# A comparison of band gaps across crystals that contain boron

For 8 crystals that contain boron, we collect here the band gaps as obtained from PBE+D3 calculations carried out in GPAW 26.7.0. The crystal structures entering these calculations had been relaxed with r2SCAN in a prior step. The mean atomic mass is not a result of the calculations but follows directly from the chemical formula.

| crystal | structure | mean atomic mass (u) | band gap (eV) |
|---|---|---|---|
| BPO4 | I-4 | 18 | 7.639 |
| Al4BP5 | Cm | 27 | 1.209 |
| Al2In2BP5 | Cm | 45 | 0.806 |
| In4BP5 | Cm | 62 | 0.333 |
| GaBSb2 | R3m | 81 | 0.000 |
| AlIn3B2Sb6 | C222 | 94 | 0.000 |
| InBSb2 | R3m | 92 | 0.000 |
| AlBSb2 | R3m | 70 | 0.000 |

For the 4 entries that contain phosphorus, the mean band gap comes to 2.497 eV. The other entries average 0.000 eV. Crystals with a higher mean atomic mass tend to have a smaller band gap.